For 7 crystals of three elements, the table gives the density of states near the Fermi level, elastic constant C12 and minimum optical phonon frequency as we calculate them with BEEF-vdW, using VASP 6.6.1.

<table>
<tr><th>crystal</th><th>structure</th><th>DOS within 0.2 eV of the Fermi level (states/eV per atom)</th><th>C12 (GPa)</th><th>min. optical phonon at Γ (cm⁻¹)</th></tr>
<tr><td>ZnFeCo2</td><td>Heusler</td><td>0.81</td><td>148</td><td>208</td></tr>
<tr><td>MgHf3N4</td><td>Pm-3m</td><td>0.15</td><td>106</td><td>135</td></tr>
<tr><td>Fe2CoSn</td><td>F-43m</td><td>0.78</td><td>130</td><td>173</td></tr>
<tr><td>Y3InO</td><td>Pm-3m</td><td>0.63</td><td>52</td><td>111</td></tr>
<tr><td>Y3AlO</td><td>Pm-3m</td><td>0.62</td><td>51</td><td>146</td></tr>
<tr><td>Hf3CdN4</td><td>Pm-3m</td><td>0.17</td><td>121</td><td>109</td></tr>
<tr><td>Y3GaO</td><td>Pm-3m</td><td>0.60</td><td>49</td><td>107</td></tr>
</table>

Y3GaO gives the lowest elastic constant C12 we find in this table, 49 GPa, while ZnFeCo2 gives the highest elastic constant C12, 148 GPa. The elastic constant C12 tends to rise with the minimum optical phonon frequency: where the minimum optical phonon frequency is higher, the elastic constant C12 is mostly higher too. The tendency does not hold for Y3AlO and Hf3CdN4. Although Y3AlO has the higher minimum optical phonon frequency of the two, 146 cm⁻¹ against 109 cm⁻¹, its elastic constant C12 of 51 GPa is lower than the 121 GPa of Hf3CdN4. The mean elastic constant C12 comes to 51 GPa for the 3 crystals that contain oxygen and to 126 GPa for the others.